Shear modulus and formation energy of crystals that contain carbon

This table summarises the shear modulus and formation energy of 9 crystals that contain carbon. The values are not measured but were calculated with MACE-MPA-0 in MACE 0.3.16.

| crystal | structure | shear modulus (GPa) | formation energy (eV/atom) |
|---|---|---|---|
| SiCO4 | P1 | 36.27 | −1.9182 |
| GeSnC3 | R3m | 52.11 | 0.9813 |
| Nb5C2N3 | R-3m | 73.06 | −0.7995 |
| ZrTa6SiC4 | P-6m2 | 75.30 | −0.5236 |
| HfMo2SiC2 | P3m1 | 84.03 | −0.2723 |
| TiNbAsC | P4/mmm | 93.26 | −0.2195 |
| Zr3C2N | P6_322 | 142.47 | −1.0871 |
| TaNb3C4 | C2/m | 188.15 | −0.5732 |
| Hf2Ta3C5 | I4/mmm | 226.48 | −0.8192 |

At the extremes of the table are GeSnC3, whose formation energy of 0.9813 eV/atom is the highest formation energy listed, and SiCO4, whose formation energy of −1.9182 eV/atom is the lowest formation energy. No clear relation between the formation energy and the shear modulus is evident in this table.